A comparison of crystals that contain tantalum by densities of states near the Fermi level

For this report I calculated the densities of states near the Fermi level of 18 crystals that contain tantalum with revTPSS, using VASP 6.6.1, and the results are collected in the table. All structures were taken from an earlier relaxation with r2SCAN. Unlike the other columns, the mean atomic mass comes from the formula and not from the calculations.

```json
[
  {"crystal": "TiTaAl6", "structure": "C2/m", "DOS within 0.2 eV of the Fermi level (states/eV per atom)": 0.32, "mean atomic mass (u)": 49},
  {"crystal": "KSrTaNbO6", "structure": "F-43m", "DOS within 0.2 eV of the Fermi level (states/eV per atom)": 0.17, "mean atomic mass (u)": 50},
  {"crystal": "TiTaVSi6", "structure": "P2", "DOS within 0.2 eV of the Fermi level (states/eV per atom)": 0.29, "mean atomic mass (u)": 50},
  {"crystal": "K2TaBiO6", "structure": "Amm2", "DOS within 0.2 eV of the Fermi level (states/eV per atom)": 0.22, "mean atomic mass (u)": 56},
  {"crystal": "TaNb4N5", "structure": "C2/m", "DOS within 0.2 eV of the Fermi level (states/eV per atom)": 0.37, "mean atomic mass (u)": 62},
  {"crystal": "ScTaC2", "structure": "Pmmn", "DOS within 0.2 eV of the Fermi level (states/eV per atom)": 0.14, "mean atomic mass (u)": 62},
  {"crystal": "LiTa2AgS6", "structure": "Cmmm", "DOS within 0.2 eV of the Fermi level (states/eV per atom)": 0.21, "mean atomic mass (u)": 67},
  {"crystal": "TiTaCu6", "structure": "Pmm2", "DOS within 0.2 eV of the Fermi level (states/eV per atom)": 0.48, "mean atomic mass (u)": 76},
  {"crystal": "TaNb3Mo2C3", "structure": "P3m1", "DOS within 0.2 eV of the Fermi level (states/eV per atom)": 0.39, "mean atomic mass (u)": 76},
  {"crystal": "TaWMoP3", "structure": "Amm2", "DOS within 0.2 eV of the Fermi level (states/eV per atom)": 0.43, "mean atomic mass (u)": 92},
  {"crystal": "Hf2Ta3C5", "structure": "C2/m", "DOS within 0.2 eV of the Fermi level (states/eV per atom)": 0.26, "mean atomic mass (u)": 96},
  {"crystal": "HfTa2W2C5", "structure": "C2/m", "DOS within 0.2 eV of the Fermi level (states/eV per atom)": 0.32, "mean atomic mass (u)": 97},
  {"crystal": "TaWCN", "structure": "P3m1", "DOS within 0.2 eV of the Fermi level (states/eV per atom)": 0.38, "mean atomic mass (u)": 98},
  {"crystal": "Ta2SiC", "structure": "R-3m", "DOS within 0.2 eV of the Fermi level (states/eV per atom)": 0.65, "mean atomic mass (u)": 100},
  {"crystal": "TaWSiC", "structure": "R3m", "DOS within 0.2 eV of the Fermi level (states/eV per atom)": 0.71, "mean atomic mass (u)": 101},
  {"crystal": "TaNb4Ru5", "structure": "P2/m", "DOS within 0.2 eV of the Fermi level (states/eV per atom)": 0.67, "mean atomic mass (u)": 106},
  {"crystal": "TaRe2WP4", "structure": "Amm2", "DOS within 0.2 eV of the Fermi level (states/eV per atom)": 0.49, "mean atomic mass (u)": 108},
  {"crystal": "Ta2Ag3", "structure": "I4/mmm", "DOS within 0.2 eV of the Fermi level (states/eV per atom)": 0.78, "mean atomic mass (u)": 137}
]
```

I found the highest density of states near the Fermi level for Ta2Ag3, at 0.78 states/eV per atom, while the lowest belongs to ScTaC2, at 0.14 states/eV per atom. As far as I can see, the mean atomic mass tends to be higher where the density of states near the Fermi level is higher, with some exceptions. For TiTaAl6 and ScTaC2, the relation is reversed. The density of states near the Fermi level of TiTaAl6 is higher (0.32 states/eV per atom against 0.14 states/eV per atom), but its mean atomic mass is lower (49 u against 62 u). TaNb4N5 is another exception: its density of states near the Fermi level is higher than that of Hf2Ta3C5 (0.37 states/eV per atom against 0.26 states/eV per atom), but its mean atomic mass is lower (62 u against 96 u). If I only take the 3 crystals that contain silicon, the mean density of states near the Fermi level is 0.55 states/eV per atom. The other crystals give a mean of 0.38 states/eV per atom.

Calculations of this kind say nothing about whether all of these crystals can be made, and a few of them have only been described on paper.